### Band gaps of crystals of space group C2/c that contain tin

Table of band gaps, calculated with PBEsol in GPAW 26.7.0, covering 10 crystals of space group C2/c that contain tin. Mean atomic masses were taken from the formulae and are not outputs of the runs. As a rule, PBEsol underestimates band gaps relative to measurement.

| crystal | band gap (eV) | mean atomic mass (u) |
|---|---|---|
| Cu6Sn5 | 0.0 | 89 |
| GeSn3 | 0.0 | 107 |
| CaSn2O5 | 1.6 | 45 |
| SnSiO4 | 2.6 | 35 |
| K2Sn2Se5 | 0.9 | 79 |
| Sn3SeS2 | 0.0 | 83 |
| CeSnO4 | 1.9 | 54 |
| CdSn2TeSe2 | 0.0 | 106 |
| SnSeO4 | 2.6 | 44 |
| Ge2SnO6 | 2.2 | 40 |

Split by whether they contain oxygen: 5 crystals do, with a mean band gap of 2.2 eV, and the rest average 0.2 eV. Where the band gap is larger, the mean atomic mass tends to be lower. The trend fails for CeSnO4 and CaSn2O5. Although the band gap of CeSnO4 is larger (1.9 eV, against 1.6 eV), its mean atomic mass is higher, at 54 u against 45 u.